## Crystals that contain tungsten: density and shear modulus

This table holds calculated values of density and shear modulus for 8 crystals that contain tungsten. The calculations used vdW-DF-C09 and were run in SIESTA 5.4.2.

| crystal | structure | density (g/cm³) | shear modulus (GPa) |
|---|---|---|---|
| ZrHfW2Mo2 | Imm2 | 12.8 | 79.37 |
| WMo | CsCl type | 14.8 | 145.86 |
| WSO2 | P4/mmm | 6.0 | 90.11 |
| WMo3S8 | Pmm2 | 5.8 | 49.61 |
| WO3 | ReO3 type | 6.9 | 129.59 |
| WS2O | P4/mmm | 5.3 | 63.35 |
| WS3 | ReO3 type | 4.6 | 43.83 |
| WO3 | P4/nmm | 6.9 | 99.62 |

WMo reaches the highest density in the table (14.8 g/cm³), while WS3 has the lowest (4.6 g/cm³). The table shows a tendency for the shear modulus to rise along with the density. ZrHfW2Mo2 and WO3 (ReO3 type) go against this tendency. ZrHfW2Mo2 has the higher density (12.8 g/cm³ against 6.9 g/cm³), yet its shear modulus, 79.37 GPa, is lower than that of WO3 (ReO3 type), 129.59 GPa. Among the 3 crystals that contain molybdenum, the density averages 11.1 g/cm³. Outside this group the average is 5.9 g/cm³.